Below are the formation energy, mean nearest-neighbour distance and density for 10 crystals of two elements, calculated with TPSS as implemented in VASP 6.6.1.

| crystal | formation energy (eV/atom) | mean nearest-neighbour distance (Å) | density (g/cm³) |
|---|---|---|---|
| TaN (WC type) | -1.1989 | 2.2349 | 14.9 |
| TaN (P-62m) | -1.1919 | 2.0936 | 14.1 |
| RuSi (CsCl type) | -0.7142 | 2.5301 | 8.6 |
| TiAl (Pmma) | -0.3774 | 2.7826 | 3.9 |
| TiZn (CsCl type) | -0.2151 | 2.6840 | 6.3 |
| Nb3Al (Pm-3n) | -0.1859 | 2.6635 | 7.3 |
| ZnCu (CsCl type) | -0.1007 | 2.5254 | 8.6 |
| AlSb (Pa-3) | -0.0323 | 2.6605 | 4.6 |
| Si5Sn (P3m1) | 0.1183 | 2.3918 | 3.2 |
| SiSn (P-6m2) | 0.1452 | 2.4965 | 4.4 |

As a rough rule in this table, the density is lower for crystals whose formation energy is higher, although not every pair follows it. This does not hold for ZnCu and TiAl: the formation energy of ZnCu is higher (-0.1007 eV/atom compared with -0.3774 eV/atom), but its density is higher, 8.6 g/cm³ against 3.9 g/cm³.